Calculated density and minimum direct gap of crystals of space group P4mm that contain oxygen

For each of 8 crystals of space group P4mm that contain oxygen, the table shows the density and minimum direct gap. These figures were computed with PBEsol, using the unnamed plane-wave code.

| crystal | density (g/cm³) | minimum direct gap (eV) |
|---|---|---|
| Th2AsIO2 | 9.20 | 0.16 |
| SrSnO2 | 5.84 | 1.42 |
| SrTiO3 | 5.17 | 2.27 |
| SrTi2PbO6 | 6.73 | 2.44 |
| NaNbO3 | 4.40 | 2.58 |
| RbNbO3 | 4.70 | 2.64 |
| HfTiPb2O6 | 9.15 | 2.76 |
| SrHf2PbO6 | 8.86 | 3.35 |

The density is highest for Th2AsIO2, at 9.20 g/cm³, and lowest for NaNbO3, at 4.40 g/cm³. The density does not follow the minimum direct gap in any consistent way here.